The table lists the substitution energy, distance to the site's neighbours and change in volume per atom of 9 molybdenum-doped crystals, calculated with PET-OMat-S+D3(BJ) in UPET.

| crystal | crystal structure | defect | substitution energy (eV) | mean distance to neighbours (Å) | change in volume (%) |
|---|---|---|---|---|---|
| ZnS | zinc blende | Mo-doped, cell of 32 atoms | 3.125 | 2.377 | 0.528 |
| WS2 | R3m | Mo-doped, cell of 48 atoms | -0.178 | 2.403 | -0.029 |
| W4TeS7 | P3m1 | Mo-doped, cell of 36 atoms | -0.174 | 2.412 | -0.032 |
| WSeS | P-6m2 | Mo-doped, cell of 24 atoms | -0.191 | 2.418 | -0.125 |
| W4Te3S5 | P3m1 | Mo-doped, cell of 36 atoms | -0.197 | 2.432 | -0.047 |
| TaP | I4_1md | Mo-doped, cell of 36 atoms | 0.721 | 2.490 | -0.535 |
| TaNbAsP | Pc | Mo-doped, cell of 32 atoms | 0.956 | 2.532 | -0.578 |
| W2TeSeS2 | P3m1 | Mo-doped, cell of 24 atoms | -0.420 | 2.559 | -0.112 |
| WTeSe | P6_3mc | Mo-doped, −1.5% biaxial strain in the (0001) plane, cell of 24 atoms | -0.512 | 2.621 | -0.159 |

As a rule, a larger change in volume per atom goes with a smaller distance to the site's neighbours, though the pattern is not strict. The trend does not hold everywhere. Compared with Mo-doped TaP, Mo-doped W2TeSeS2 has a larger change in volume per atom (-0.112 % against -0.535 %), but its distance to the site's neighbours is larger (2.559 Å against 2.490 Å).

Defect energies here are for neutral defects, with atoms exchanged with the pure elements.